## Fluorine-doped crystals and their calculated substitution energy, maximum gap near the Fermi level and change in volume per atom

Calculated substitution energy, maximum gap near the Fermi level and change in volume per atom for 11 fluorine-doped crystals are given in the table. The calculations used PBE as implemented in the unnamed code.

| crystal | crystal structure | defect | substitution energy (eV) | max. gap near the Fermi level (eV) | change in volume (%) |
|---|---|---|---|---|---|
| TaNbO5 | P2_1/m | F-doped, cell of 28 atoms | 0.232 | 1.819 | 0.2 |
| Ba2SrHf3O9 | Cmmm | F-doped, cell of 30 atoms | 1.214 | 3.688 | 0.5 |
| MnO | R-3m | F-doped, cell of 28 atoms | 0.755 | 0.662 | 0.9 |
| Mg2TiGeO6 | R3 | F-doped, cell of 40 atoms | 0.304 | 3.178 | 1.0 |
| LuGaIn2O6 | R3 | F-doped, cell of 40 atoms | -0.018 | 1.706 | 1.5 |
| ZnO | wurtzite | F-doped, cell of 36 atoms | -0.117 | 0.666 | 1.8 |
| LaYGeO5 | Pc | F-doped, cell of 32 atoms | 0.496 | 1.712 | 2.2 |
| InGaZnO4 | R3m | F-doped, cell of 28 atoms | -0.116 | 0.828 | 2.3 |
| Li4SiO4 | P-1 | F-doped, cell of 36 atoms | 2.644 | 4.363 | 2.8 |
| NaTi2BiO6 | C2/m | F-doped, cell of 30 atoms | 0.365 | 2.473 | 2.9 |
| InHO2 | Pmn2_1 | F-doped, cell of 32 atoms | -0.364 | 1.519 | 2.9 |

Comparing the substitution energy with the change in volume per atom across the table, no consistent relation emerges.